Computed net spin moment per atom and degree of spin polarisation near the Fermi level for crystals of space group R-3m

Calculated values of net spin moment per atom and degree of spin polarisation near the Fermi level for 17 crystals of space group R-3m are given below. All runs used PBE in Quantum ESPRESSO. Structures used here came from an earlier relaxation with PBEsol.

| crystal | net moment per atom (μB) | degree of spin polarisation (%) |
|---|---|---|
| NaNiO2 | 0.250 | 99.9 |
| FeAgO2 | 0.260 | 91.0 |
| CrAgO2 | 0.574 | 85.0 |
| Ni3Pt | 0.595 | 77.2 |
| CoPd | 1.084 | 73.9 |
| FeNi3 | 1.098 | 68.8 |
| FePd | 1.606 | 67.6 |
| NiPt | 0.516 | 67.0 |
| CoPt | 1.089 | 64.7 |
| Fe2CoNi | 1.780 | 58.1 |
| Co3Sn2 | 0.283 | 52.0 |
| FePt | 1.589 | 51.2 |
| Fe2PI | 0.508 | 48.1 |
| Co4Rh | 1.436 | 47.1 |
| Co2Cu3 | 0.644 | 38.5 |
| Al3Co2 | 0.239 | 23.9 |
| Co2RhIr | 0.983 | 17.3 |

The largest net spin moment per atom in the table was found for Fe2CoNi, at 1.780 μB. The smallest net spin moment per atom was that of Al3Co2, at 0.239 μB. No clear relation between the net spin moment per atom and the degree of spin polarisation near the Fermi level was seen in this table. For the 3 crystals that contain oxygen, the mean net spin moment per atom came to 0.361 μB. For the remaining crystals it came to 0.961 μB.